Values of volume per atom, longitudinal speed of sound and transverse speed of sound for a set of crystals of three elements

The table lists volume per atom, longitudinal speed of sound and transverse speed of sound for 14 crystals of three elements. I calculated every value with PBEsol, running VASP.

```
crystal                volume per atom (Å³)  longitudinal speed of sound (km/s)  transverse speed of sound (km/s)
Si3GeO8 (R-3)                          7.69                               10.59                             6.245
ZnSiO3 (R3c)                           8.44                                8.93                             5.118
Li3HF2 (C2/c)                          8.03                                7.75                             4.865
Sc3MnS4 (Pm-3m)                       16.87                                6.70                             3.744
Al8RuOs3 (Immm)                       13.76                                6.61                             4.032
NbVIr6 (Fm-3m)                        14.18                                5.89                             3.488
GaIn3N4 (P-43m)                       14.37                                5.79                             3.024
KLaO2 (R-3m)                          18.21                                5.06                             2.822
Cd4TeS3 (Pmm2)                        26.89                                3.85                             1.773
GdNiBi (half-Heusler)                 22.13                                3.85                             2.213
Sn3Te2Se (P-3m1)                      29.41                                3.73                             2.172
Hg4Se3S (P-43m)                       28.11                                3.03                             1.348
Cs3TaO8 (I-42m)                       18.60                                2.96                             1.500
Cs2HF (P4/mmm)                        27.86                                2.64                             1.490
```

Looking at volume per atom, Sn3Te2Se comes out highest at 29.41 Å³ and Si3GeO8 lowest at 7.69 Å³. On the whole, the transverse speed of sound falls as the volume per atom rises in this table. Compare Sn3Te2Se with Cs3TaO8. The volume per atom of Sn3Te2Se is larger (29.41 Å³ against 18.60 Å³), and still its transverse speed of sound of 2.172 km/s is higher than that of Cs3TaO8, which is 1.500 km/s. Taking the 3 crystals that contain sulfur, the mean volume per atom is 23.96 Å³, against 16.61 Å³ for the rest.